## Computed density and volume per atom for crystals that contain indium

This table brings together 12 crystals that contain indium and reports their density and volume per atom, which we compute with PET-OMAD-S in UPET 0.3.1. The calculations play no part in the mean atomic mass, which the formula already gives.

```
crystal      structure  density (g/cm³)  volume per atom (Å³)  mean atomic mass (u)
ScInHgC2         P-4m2              7.3                 17.43                  76.9
GaIn3N4         P6_3mc              6.8                 14.40                  58.8
Y3InN4            R-3m              6.6                 13.81                  54.7
YScAl2In2N6         C2              6.2                 11.27                  41.8
YSc2InN4          P2/m              5.9                 12.27                  43.7
AlIn3As2N2          C2              5.9                 19.35                  68.7
AlGaIn2As4        Pmm2              5.1                 25.42                  78.3
Ga2InSbP2         Imm2              5.0                 24.16                  73.0
Y2InP3           P-6m2              4.9                 21.99                  64.3
Al2In           I4/mmm              4.8                 19.37                  56.3
AlIn3As2P2          Pm              4.8                 25.32                  72.9
Al6GaInAs8        Imm2              4.2                 23.50                  59.1
```

The volume per atom and the density mostly move in opposite directions in this table. One exception involves AlGaIn2As4 and Al2In. Although AlGaIn2As4 has the larger volume per atom, with 25.42 Å³ against 19.37 Å³, its density of 5.1 g/cm³ is higher than that of Al2In, 4.8 g/cm³.

Heavier atoms make AlGaIn2As4 denser than Al2In, despite its larger volume per atom. Its mean atomic mass reaches 78.3 u, while that of Al2In is 56.3 u. We also find the reverse behaviour for ScInHgC2 and YScAl2In2N6: the volume per atom of ScInHgC2 (17.43 Å³) is larger than that of YScAl2In2N6 (11.27 Å³), but the density of ScInHgC2 (7.3 g/cm³) is higher than that of YScAl2In2N6 (6.2 g/cm³). ScInHgC2 has more volume per atom than YScAl2In2N6 and is still the denser crystal. Its atoms are heavier on average, at 76.9 u compared with 41.8 u, and this accounts for the difference. Al6GaInAs8 has the lowest density of the set and ScInHgC2 the highest, with 4.2 g/cm³ and 7.3 g/cm³.